## Calculated formation energy, mean nearest-neighbour distance and transverse speed of sound for crystals that contain strontium

Using GPAW, the formation energy, mean nearest-neighbour distance and transverse speed of sound of the 17 crystals that contain strontium collected in this table were computed with PBEsol.

| crystal | structure | formation energy (eV/atom) | mean nearest-neighbour distance (Å) | transverse speed of sound (km/s) |
|---|---|---|---|---|
| SrSiO3 | cubic perovskite | −2.85 | 1.9841 | 5.367 |
| SrGeO3 | cubic perovskite | −2.32 | 2.0643 | 4.615 |
| LiSrH3 | cubic perovskite | −0.56 | 2.0391 | 4.046 |
| SrSnO3 | cubic perovskite | −2.29 | 2.1960 | 3.880 |
| SrHf2SnO6 | P4/mmm | −2.90 | 2.2244 | 3.437 |
| SrSi2 | I4_1/amd | −0.42 | 2.6045 | 3.383 |
| Ba2SrSO6 | Fm-3m | −2.27 | 2.0066 | 3.313 |
| BaSrZnTeO6 | F-43m | −2.08 | 2.1269 | 3.205 |
| SrPbO3 | cubic perovskite | −1.68 | 2.2861 | 2.911 |
| SrH2 | fluorite | −0.55 | 2.5083 | 2.888 |
| Sr3PbO | Pm-3m | −1.52 | 2.7742 | 2.493 |
| SrO | P6_3/mmc | −2.72 | 2.4529 | 2.436 |
| SrTeO3 | P2_1/m | −2.01 | 2.0220 | 2.073 |
| SrIn2 | P6/mmm | −0.45 | 3.0917 | 1.991 |
| SrLi4Se2I2 | P4/mmm | −1.37 | 2.6869 | 1.734 |
| CsSrBrCl2 | P4mm | −2.28 | 3.0006 | 1.596 |
| SrPb2 | CdI2 type | −0.41 | 3.1610 | 1.331 |

- In most cases, a higher transverse speed of sound goes together with a smaller mean nearest-neighbour distance.
- One deviation concerns SrSi2 and SrTeO3, where the transverse speed of sound is higher for SrSi2 (3.383 km/s, compared with 2.073 km/s for SrTeO3) but the mean nearest-neighbour distance of SrSi2 (2.6045 Å) is larger than that of SrTeO3 (2.0220 Å).
- In SrSiO3 5.367 km/s, SrGeO3 4.615 km/s, SrSnO3 3.880 km/s, SrPbO3 2.911 km/s, only one element changes, moving down its group, and the transverse speed of sound goes down with each step.
- With 5.367 km/s, SrSiO3 shows the highest transverse speed of sound in the table, while the lowest transverse speed of sound, 1.331 km/s, belongs to SrPb2.